**Computed layer spacing and mean nearest-neighbour distance for sheets that contain niobium**

We calculated the layer spacing and mean nearest-neighbour distance of 9 sheets that contain niobium with PET-OMat-S+D3(BJ) in UPET and list the results below.

| crystal | form | layer spacing (Å) | mean nearest-neighbour distance (Å) |
|---|---|---|---|
| NbSbC2 | parallel, Sb over Nb | 6.1226 | 2.11 |
| NbBiC2 | 4 layers | 6.8295 | 2.13 |
| Nb3Br8 | 3 layers | 6.5191 | 2.63 |
| NbSe2Br2 | 2 layers | 6.5600 | 2.55 |
| NaLiNb2Br12 | 2 layers | 9.9290 | 2.56 |
| NbBiSe2S2 | 2 layers | 5.8208 | 2.53 |
| Nb2O5 | 2 layers | 7.0545 | 1.86 |
| LaNbN2Cl2 | 2 layers | 9.2087 | 2.33 |
| NbSeSBr2 | 2 layers | 6.5366 | 2.47 |

Among these crystals, the mean nearest-neighbour distance is largest for Nb3Br8 (2.63 Å) and smallest for Nb2O5 (1.86 Å). Ranked by mean nearest-neighbour distance, the crystals show no orderly sequence in layer spacing. With a mean nearest-neighbour distance of 2.56 Å, NaLiNb2Br12 nearly matches NbBiSe2S2 at 2.53 Å, yet the layer spacing differs markedly, 9.9290 Å against 5.8208 Å.